Below are Fermi velocity and maximum atomic spin moment of 7 crystals of three elements, calculated with optB88-vdW using SIESTA 5.4.2. The structures were relaxed with PBEsol beforehand. The mean atomic mass column is taken from the formula, not calculated.

```
crystal     structure  mean atomic mass (u)  mean Fermi velocity (×10⁵ m/s)  max. spin moment of an atom (μB)
TiPtSi   half-Heusler                 90.34                             1.9                             0.193
NiPd2Rh          Pmm2                 93.61                             2.3                             0.733
CoNiCu           Imm2                 60.39                             2.3                             1.560
CoNiPt           Imm2                104.24                             3.2                             1.765
CoNiPd2          P2/m                 82.62                             2.5                             1.889
FeCoNi           P3m1                 57.82                             2.4                             2.452
Fe2NiPt          Pmmm                 91.37                             4.1                             2.731
```

Crystals with a higher Fermi velocity mostly have a larger maximum atomic spin moment too. CoNiPt breaks the pattern relative to FeCoNi, with a higher Fermi velocity (3.2 ×10⁵ m/s vs 2.4 ×10⁵ m/s) but a smaller maximum atomic spin moment (1.765 μB vs 2.452 μB). The largest maximum atomic spin moment belongs to Fe2NiPt (2.731 μB) and the smallest to TiPtSi (0.193 μB).